Band gaps for a set of crystals that contain oxygen

Below are band gaps of 17 crystals that contain oxygen. They come from HSE06 calculations run in VASP. Structure relaxation was done separately, with r2SCAN. Unlike the other columns, the mean atomic mass follows from the formula and was not calculated.

```
crystal,structure,band gap (eV),mean atomic mass (u)
GeC3O8,C2,6.52,19.72
Mg4ZnO5,I4/mmm,4.64,24.26
Mg3ZnO4,Pm-3m,4.18,25.29
Y2Si2O7,C2/m,6.61,31.45
TiNbO4,I-4m2,0.00,34.13
LaCrO3,Pnma,3.61,47.78
LaFeO3,R3m,3.55,48.55
AgNbO3,R-3,3.87,49.75
ZnIn2SnO6,R3,2.97,50.97
BaSrTe4O12,Amm2,3.23,51.52
BaSrZrSnO6,I-4,5.79,53.09
Ba2RuSnO6,P4/mmm,0.00,59.04
LiTlO2,I4_1/amd,1.25,60.83
PdO,zinc blende,0.00,61.21
ScNbPb2O6,P4/mmm,2.42,64.83
WO2,rutile,0.00,71.95
IrO2,rutile,0.00,74.74
```

As a tendency, a larger band gap goes with a lower mean atomic mass. BaSrZrSnO6 and TiNbO4 go against the tendency. The band gap is larger for BaSrZrSnO6, at 5.79 eV against 0.00 eV. Its mean atomic mass is still higher, at 53.09 u against 34.13 u.